The 9 crystals of space group P4/mmm in the following table are characterised by their longitudinal speed of sound, shear modulus, heat capacity at 300 K and Poisson's ratio, each value being the result of a calculation with PBE in Quantum ESPRESSO.

```
crystal	longitudinal speed of sound (km/s)	shear modulus (GPa)	isobaric heat capacity at 300 K (J/(K·mol of atoms))	Poisson's ratio
RbKCl2	3.4	8	26.0	0.2699
Na2BrCl	3.8	12	26.1	0.2537
Sr2TeSe	3.8	23	25.1	0.2355
Na2HF	5.7	24	20.8	0.2115
Sr2SeS	4.6	30	24.6	0.2285
CaPbS2	4.4	32	24.5	0.2545
CaMgS2	6.9	43	24.1	0.2229
MgZnO2	7.4	88	21.0	0.2670
ScInN2	7.2	110	21.1	0.2403
```

Among these crystals the heat capacity at 300 K is highest for Na2BrCl, at 26.1 J/(K·mol of atoms), and lowest for Na2HF, at 20.8 J/(K·mol of atoms). The heat capacity at 300 K broadly moves against the longitudinal speed of sound, so that crystals whose longitudinal speed of sound is higher tend to have a heat capacity at 300 K that is lower. The tendency does not hold everywhere. Compared with Na2HF, ScInN2 has the higher longitudinal speed of sound (7.2 km/s against 5.7 km/s) but a heat capacity at 300 K that is higher, 21.1 J/(K·mol of atoms) against 20.8 J/(K·mol of atoms).